Density and volume per atom of crystals of space group Amm2, as calculated

What you see in the table are the density and volume per atom of 9 crystals of space group Amm2, calculated with PBE using VASP 6.6.1. Keep in mind that the mean atomic mass comes from the formula, not from the calculations.

| crystal | mean atomic mass (u) | density (g/cm³) | volume per atom (Å³) |
|---|---|---|---|
| Sc3BN4 | 25.2 | 3.71 | 11.28 |
| ZnAl13Co2 | 33.4 | 3.60 | 15.40 |
| SrCaZr2O6 | 40.6 | 4.63 | 14.56 |
| V7WCN5 | 44.5 | 7.43 | 9.94 |
| LaNbGe2O6 | 47.3 | 4.49 | 17.50 |
| Ba2CaHf3O9 | 66.3 | 7.58 | 14.53 |
| Zr3TiSe8 | 79.4 | 4.47 | 29.54 |
| Cu5AgSb2 | 83.6 | 8.54 | 16.26 |
| Ta2Co3Mo3 | 103.3 | 11.79 | 14.55 |

The density and the mean atomic mass mostly go up together here. Where the density is higher, the mean atomic mass is usually higher too. V7WCN5 and Zr3TiSe8 go against the trend. V7WCN5 has the higher density of the two (7.43 g/cm³ versus 4.47 g/cm³), but its mean atomic mass of 44.5 u is lower than the 79.4 u we get for Zr3TiSe8. Why is Zr3TiSe8 less dense than V7WCN5 when its atoms are heavier? They take up more room (29.54 Å³ per atom against 9.94 Å³), and density is mean atomic mass over volume per atom. That fully accounts for it. LaNbGe2O6 and Zr3TiSe8 have nearly the same density, 4.49 g/cm³ and 4.47 g/cm³, but their mean atomic mass differs clearly: 47.3 u against 79.4 u. The density is highest for Ta2Co3Mo3 (11.79 g/cm³) and lowest for ZnAl13Co2 (3.60 g/cm³).